Here we look at 13 point defects in crystals that contain zinc. For each one, the table gives the distance to the site's neighbours and change in volume per atom, calculated with PBEsol using VASP.

| crystal | crystal structure | defect | mean distance to neighbours (Å) | change in volume (%) |
|---|---|---|---|---|
| Zn8TeS7 | P3m1 | 4.17% Ga | 2.4560 | 0.878 |
| Mg2ZnO3 | I4/mmm | 25% Li, +1.6% biaxial strain in the (001) plane | 2.1410 | -1.883 |
| ZnSiN2 | P3m1 | C-doped, +3.6% biaxial strain in the (0001) plane, cell of 36 atoms | 1.7513 | 0.451 |
| ZnS | Imm2 | 6.25% P, +0.75% biaxial strain in the (110) plane | 2.2922 | -0.019 |
| KZnBi | P4/nmm | 25% Ga | 2.9032 | 2.625 |
| Zn2SeS | P3m1 | 25% As, +3% biaxial strain in the (0001) plane | 2.4230 | 0.727 |
| ZnHgS2 | P2 | 8.33% I | 2.9127 | 3.662 |
| Zn2TeS | P3m1 | 25% Al | 2.6774 | 2.456 |
| TiZn2Pd | P4/mmm | 6.25% In | 2.8500 | 1.565 |
| Zn3HgTe4 | P3m1 | 16.7% Al | 2.6650 | 2.030 |
| ZnSe | wurtzite | As-doped, +2% biaxial strain in the (0001) plane, cell of 36 atoms | 2.4016 | 0.040 |
| RbZn4As3 | P4/mmm | Sn-doped, cell of 32 atoms | 2.7052 | 0.822 |
| MgZn3O4 | Pm | 8.33% Al | 1.8023 | -0.024 |

The distance to the site's neighbours spans a range from 1.7513 Å for C-doped ZnSiN2 up to 2.9127 Å for ZnHgS2 with 8.33% I. These are the smallest and largest values in the table. Comparing any two crystals in the table, the one with the larger distance to the site's neighbours will usually have the larger change in volume per atom too. This is a general pattern rather than a rule without exceptions. One exception is given by Mg2ZnO3 with 25% Li and C-doped ZnSiN2, with values of distance to the site's neighbours of 2.1410 Å and 1.7513 Å and values of change in volume per atom of -1.883 % and 0.451 %. Here the crystal with the larger distance to the site's neighbours, Mg2ZnO3 with 25% Li, has the smaller change in volume per atom.